Data memo: surface energy and mean nearest-neighbour distance of films that contain tungsten

For each of 8 films that contain tungsten, the surface energy and mean nearest-neighbour distance were calculated with PET-OMat-S using UPET 0.3.1 and are given in the table below.

```
crystal,crystal structure,film,surface energy (J/m²),mean nearest-neighbour distance (Å)
WSiC2(11-20),R3m,7.8 Å,1.931,1.89
W2MoSi6(100),C2/m,7.8 Å,2.211,2.55
NiW(110),P4/mmm,3.7 Å,2.546,2.47
NbW(100),Cmmm,6.4 Å,3.087,2.67
CrW4(0001),R-3m,13.5 Å,3.717,2.62
HfWN2(11-20),P-6m2,7.4 Å,1.992,2.11
WSi2(110),I4/mmm,4.6 Å,2.084,2.53
WMo(110),Cmme,6.4 Å,3.235,2.60
```

The mean nearest-neighbour distance is largest for NbW(100), at 2.67 Å, and smallest for WSiC2(11-20), at 1.89 Å. Crystals with a larger mean nearest-neighbour distance mostly have a higher surface energy as well. The tendency does not hold for W2MoSi6(100) and NiW(110). Although W2MoSi6(100) has the larger mean nearest-neighbour distance, 2.55 Å against 2.47 Å, its surface energy of 2.211 J/m² is lower than the 2.546 J/m² of NiW(110).